Computed cohesive energies: crystals that contain calcium

The table lists the cohesive energies of 13 crystals that contain calcium, as calculated with PBEsol in VASP 6.6.1. Prior to these calculations, the structures were relaxed with r2SCAN. Unlike the other columns, the mean atomic mass follows directly from the formula.

```
crystal,cohesive energy (eV/atom),mean atomic mass (u)
Cs2Ca2SbAs (P4mm),2.906,90.44
CaTe (NiAs type),4.087,83.84
CaZnO2 (P-4m2),4.730,34.36
CaBiAsO6 (P312),4.789,46.66
Ca2CdO3 (P-3m1),4.997,40.09
CaF2 (P6_3/mmc),5.374,26.02
SrCa2O3 (Immm),5.466,35.96
CaF2 (fluorite),5.569,26.02
Ca2MgO3 (P-3m1),5.570,25.41
Ca2SiGeO6 (Fm-3m),5.977,27.69
CaC2 (P4_2/mnm),6.102,21.37
CaC2 (C2/m),6.158,21.37
Ca2SiO4 (I4/mmm),6.272,24.61
```

The cohesive energy of Ca2SiO4, 6.272 eV/atom, is the highest value in the table. At the other end, 2.906 eV/atom is obtained for Cs2Ca2SbAs. When the crystals are compared by cohesive energy, those with the higher values are mostly found to have a lower mean atomic mass. An exception is found for Ca2CdO3 and CaZnO2: the cohesive energy of Ca2CdO3 is higher (4.997 eV/atom against 4.730 eV/atom), yet its mean atomic mass is higher (40.09 u against 34.36 u).